For 7 crystals that contain calcium, we calculated the mean nearest-neighbour distance and density with SevenNet-l3i5, using SevenNet, and collect the results here. No calculation is needed for the mean atomic mass, which the formula fixes.

```
crystal             mean nearest-neighbour distance (Å)  mean atomic mass (u)  density (g/cm³)
CaPt5 (P6/mmm)                                   2.7711                 169.2           15.090
CaFePbBiO6 (F-43m)                               2.1886                  60.8            7.324
SrCaPb2O6 (I-42m)                                2.2572                  63.8            7.082
SrCaZrHfO6 (F-43m)                               2.2385                  49.3            5.726
BaCaNb2O6 (Amm2)                                 2.1659                  45.9            5.487
CaSiO3 (R-3c)                                    1.7492                  23.2            2.692
CaSiB12 (P4/mmm)                                 1.8578                  14.1            2.316
```

In this set, the mean nearest-neighbour distance is largest for CaPt5 (2.7711 Å) and smallest for CaSiO3 (1.7492 Å). As the mean atomic mass rises, the mean nearest-neighbour distance mostly rises too, though not in every case. Despite a mean atomic mass of 60.8 u, higher than the 49.3 u of SrCaZrHfO6, CaFePbBiO6 has a mean nearest-neighbour distance of 2.1886 Å, which is smaller than the 2.2385 Å of SrCaZrHfO6.